**Table of band gap and volume per atom for crystals that contain sodium**

This table holds calculated values of the band gap and volume per atom for 10 crystals that contain sodium. All calculations used vdW-DF-cx and were run in SIESTA.

```
crystal      structure  band gap (eV)  volume per atom (Å³)
NaLi3H4          Pm-3m           3.57                 10.03
NaAlBrN            R3m           0.00                 23.54
NaPt2      cubic Laves           0.00                 17.71
NaTaS3             R3c           0.90                 20.88
Cs5NaSe3         P-62m           1.30                 41.78
NaLaZr2O6         Amm2           3.16                 13.93
Na2NiO2          P-3m1           0.00                 13.89
NaAg2      cubic Laves           0.00                 20.48
Na5InS4         P2_1/m           1.99                 23.60
Cs2NaYF6         Fm-3m           7.19                 18.78
```

- We see no clear connection between the volume per atom and the band gap among these crystals.
- The largest volume per atom belongs to Cs5NaSe3, at 41.78 Å³. The smallest belongs to NaLi3H4, at 10.03 Å³.
- The volume per atom barely separates NaLaZr2O6 and Na2NiO2, at 13.93 Å³ and 13.89 Å³. The band gap does: 3.16 eV against 0.00 eV.